## Refractive index at 589 nm with excitons and energy of the first bright exciton of crystals that contain oxygen

The refractive index at 589 nm with excitons and energy of the first bright exciton in this table come from G0W0+BSE calculations in VASP and cover 8 crystals that contain oxygen. The crystal structures were relaxed with PBEsol before these calculations. The mean atomic mass column comes from the chemical formula alone. These calculations say nothing about whether every crystal listed here can actually be made, and some are known only on paper.

| crystal | structure | refractive index at 589 nm, with excitons | mean atomic mass (u) | first bright exciton (eV) |
|---|---|---|---|---|
| Zr2HfTiO8 | C222 | 2.177 | 45 | 4.317 |
| Na2InH4ClO4 | P4/nmm | 1.640 | 22 | 5.120 |
| Y2O3 | P-3m1 | 2.052 | 45 | 5.916 |
| Na2ScH4ClO4 | P4/nmm | 1.635 | 16 | 6.005 |
| Ca2MgO3 | Immm | 1.868 | 25 | 6.096 |
| MgO | rock salt | 1.737 | 20 | 7.106 |
| Li3Al2GaO6 | C2/m | 1.802 | 20 | 7.352 |
| LiAlO2 | R-3m | 1.735 | 16 | 8.601 |

Of all entries, Zr2HfTiO8 has the highest refractive index at 589 nm with excitons, at 2.177, and Na2ScH4ClO4 has the lowest, at 1.635. I see a general tendency for a higher mean atomic mass to go with a higher refractive index at 589 nm with excitons. Na2InH4ClO4 does not fit the trend. Compared with MgO, its mean atomic mass is higher (22 u against 20 u), while its refractive index at 589 nm with excitons is lower (1.640 against 1.737).